Density and mean nearest-neighbour distance across crystals that contain cobalt

The chgnet package calculations at the CHGNet 0.3.0 level gave the density and mean nearest-neighbour distance of the 9 crystals that contain cobalt listed here. Mean atomic masses are taken from the formula and were not calculated.

```
crystal,density (g/cm³),mean atomic mass (u),mean nearest-neighbour distance (Å)
Ta4Co2WMo (P4/mmm),14.6,140.2,2.7426
CoPt (R-3m),15.5,127.0,2.6530
Li4ZnIn2Co (R3m),5.0,47.7,2.6361
TiCo3 (Cu3Au type),8.0,56.2,2.5424
CoCu (WC type),8.9,61.2,2.5095
TaVCo4 (F-43m),10.7,77.9,2.4673
TiCoNiSi6 (I4mm),4.4,37.1,2.3553
Co2SiGe (P2_1),7.8,54.6,2.3371
Ta2CoO6 (C2/m),7.5,57.4,1.8971
```

The density tends to be higher where the mean atomic mass is higher. One exception: Ta4Co2WMo has a higher mean atomic mass than CoPt (140.2 u against 127.0 u), while its density is lower (14.6 g/cm³ against 15.5 g/cm³). Ta4Co2WMo has heavier atoms than CoPt but is still less dense. The cause is the larger room each atom of Ta4Co2WMo takes up, 15.945 Å³ compared with 13.611 Å³. The density ranges from 4.4 g/cm³ for TiCoNiSi6 to 15.5 g/cm³ for CoPt.